With PET-OMat-S in UPET 0.3.1, the mean nearest-neighbour distance and density were calculated for 9 crystals of four elements, and the table collects the results. The column of mean atomic mass is derived from the formula rather than calculated. Whether every one of these crystals can be made is not settled by such calculations. Some exist only on paper.

| crystal | structure | mean nearest-neighbour distance (Å) | density (g/cm³) | mean atomic mass (u) |
|---|---|---|---|---|
| ZrHf2SiO8 | R3m | 2.05 | 8.1 | 50.4 |
| Pb4Te2SeS | Pmm2 | 3.09 | 7.7 | 149.4 |
| ZnPb2TeSe2 | Immm | 2.93 | 7.6 | 127.6 |
| Sr2TiBiO6 | Fm-3m | 2.18 | 6.1 | 52.8 |
| Ba3ZrTi2O9 | Pmm2 | 2.14 | 5.8 | 49.5 |
| AlIn7Sb7As | Pm | 2.78 | 5.2 | 109.9 |
| La4MgS6O | P6_3mc | 2.56 | 4.9 | 65.7 |
| GaInAg2S4 | I-4 | 2.40 | 4.6 | 66.1 |
| Li4Fe3CoO8 | R-3m | 2.04 | 4.4 | 23.9 |

Crystals with a higher mean atomic mass tend to have a larger mean nearest-neighbour distance as well. A counterexample is ZrHf2SiO8, whose mean atomic mass of 50.4 u is higher than the 49.5 u of Ba3ZrTi2O9, while its mean nearest-neighbour distance, 2.05 Å, is smaller than the 2.14 Å found for Ba3ZrTi2O9. At the extremes of mean nearest-neighbour distance stand Pb4Te2SeS with 3.09 Å and Li4Fe3CoO8 with 2.04 Å.